Crystals of space group C2/m and their calculated Poisson's ratio and Young's modulus

Calculated values of the Poisson's ratio and Young's modulus are reported for 16 crystals of space group C2/m. The unnamed code was used throughout, with r2SCAN+D3(BJ) as the method. The mean atomic mass in the table is not a result of the calculations but follows directly from the chemical formula.

| crystal | mean atomic mass (u) | Poisson's ratio | Young's modulus (GPa) |
|---|---|---|---|
| AsPTe3 | 97.7 | 0.231 | 57.30 |
| Sc4AlGaN6 | 30.0 | 0.224 | 373.97 |
| TiSn2Se2S4 | 63.5 | 0.242 | 53.59 |
| Al2Ga3InN6 | 38.5 | 0.243 | 376.38 |
| La2AlGaO6 | 47.1 | 0.362 | 163.71 |
| HfPtS4 | 83.6 | 0.278 | 49.92 |
| LiAsI4 | 98.2 | 0.249 | 24.51 |
| Hg3Bi2S2Cl8 | 91.2 | 0.336 | 30.91 |
| BiAsTe3 | 133.3 | 0.250 | 44.37 |
| SbAsTe3 | 115.9 | 0.233 | 49.14 |
| P2Te3 | 88.9 | 0.230 | 58.93 |
| ZrHf2Te2S4 | 92.4 | 0.227 | 48.35 |
| TiSn2Te2S4 | 74.3 | 0.230 | 42.35 |
| MgZnH4O4 | 15.8 | 0.229 | 103.41 |
| CaMgH4O4 | 13.2 | 0.236 | 78.54 |
| Hg3Sb2S2Cl8 | 79.5 | 0.311 | 28.78 |

A tendency for the mean atomic mass to be lower in crystals whose Young's modulus is higher can be seen in the table. This tendency does not hold for AsPTe3 and TiSn2Te2S4. Although AsPTe3 has the higher Young's modulus of the two (57.30 GPa against 42.35 GPa), its mean atomic mass, 97.7 u, is higher than that of TiSn2Te2S4, 74.3 u. When the crystals are grouped, the 3 that contain gallium show a mean Young's modulus of 304.69 GPa, while the remainder show 51.55 GPa. The lowest Young's modulus is obtained for LiAsI4, with 24.51 GPa, and the highest for Al2Ga3InN6, with 376.38 GPa.